Computed formation energy, shear modulus and elastic constant C11 for a set of crystals that contain iron

Listed below are 9 crystals that contain iron together with their formation energy, shear modulus and elastic constant C11. Each value comes from a calculation with BEEF-vdW in VASP.

\begin{tabular}{lrrrr}
\hline
crystal & structure & formation energy (eV/atom) & shear modulus (GPa) & C11 (GPa) \\
\hline
Fe2CoPb & F-43m & 0.3797 & 38.1 & 141.49 \\
FeSn & CsCl type & 0.3378 & 42.1 & 233.62 \\
FeCo2Pb & Heusler & 0.3392 & 42.1 & 162.95 \\
Fe2CoSn & F-43m & 0.0196 & 59.3 & 185.21 \\
InFeCo2 & Heusler & 0.0710 & 61.7 & 198.30 \\
ZnFeCo2 & Heusler & -0.0419 & 66.7 & 193.80 \\
Fe2CoGe & F-43m & -0.1481 & 78.2 & 237.40 \\
GaFeCo2 & Heusler & -0.2303 & 86.5 & 245.34 \\
AlFe & CsCl type & -0.3251 & 97.9 & 250.69 \\
\hline
\end{tabular}

At the upper end of the shear modulus values is AlFe, with 97.9 GPa. At the lower end is Fe2CoPb, with 38.1 GPa. In most cases, a higher formation energy goes together with a lower shear modulus. One exception: InFeCo2 has a higher formation energy than Fe2CoSn (0.0710 eV/atom against 0.0196 eV/atom), while the shear modulus of InFeCo2 is higher (61.7 GPa against 59.3 GPa). For Fe2CoGe 78.2 GPa, Fe2CoSn 59.3 GPa, Fe2CoPb 38.1 GPa, where a single element moves down its group, the shear modulus goes down at each step.